## Ionisation energy, electron affinity and minimum direct gap of films that contain tin

VASP 6.6.1 calculations at the r2SCAN level supplied the ionisation energy, electron affinity and minimum direct gap of the 10 films that contain tin collected here. The atomic positions and cell shapes were taken from PBE relaxations done beforehand.

```
crystal	crystal structure	film	ionisation energy (eV)	electron affinity (eV)	minimum direct gap (eV)
GeSnO4(001)	P2/c	7.6 Å	7.690	6.5	1.2
Cs2SnCl6(100)	Fm-3m	15.2 Å	7.518	4.4	3.1
CdSnO3(100)	C2/m	17.4 Å	7.120	6.0	1.1
Ge2SnTeSe2(11-20)	P3m1	6.2 Å	5.008	4.2	1.1
SnPbSe2(11-20)	R-3m	8.7 Å	4.730	3.6	1.2
Si3Sn(11-20)	P3m1	10.1 Å, H-capped	4.710	3.4	1.8
SnPbSeS(11-20)	R3m	8.5 Å	4.691	3.4	1.4
SnC(110)	zinc blende	9.0 Å, H-capped	4.685	2.7	2.0
SiSn(100)	Pmm2	10.7 Å, H-capped	4.657	3.6	1.1
SnSe(001)	rock salt	12.1 Å	4.282	3.6	0.7
```

In most rows, electron affinity and ionisation energy move together: a larger electron affinity usually comes with a higher ionisation energy. One pair that goes against it is SiSn(100) and Si3Sn(11-20). Although SiSn(100) has the larger electron affinity, 3.6 eV compared with 3.4 eV, its ionisation energy of 4.657 eV is lower than the 4.710 eV of Si3Sn(11-20). Of all the crystals listed, GeSnO4(001) has the highest ionisation energy (7.690 eV) and SnSe(001) the lowest ionisation energy (4.282 eV).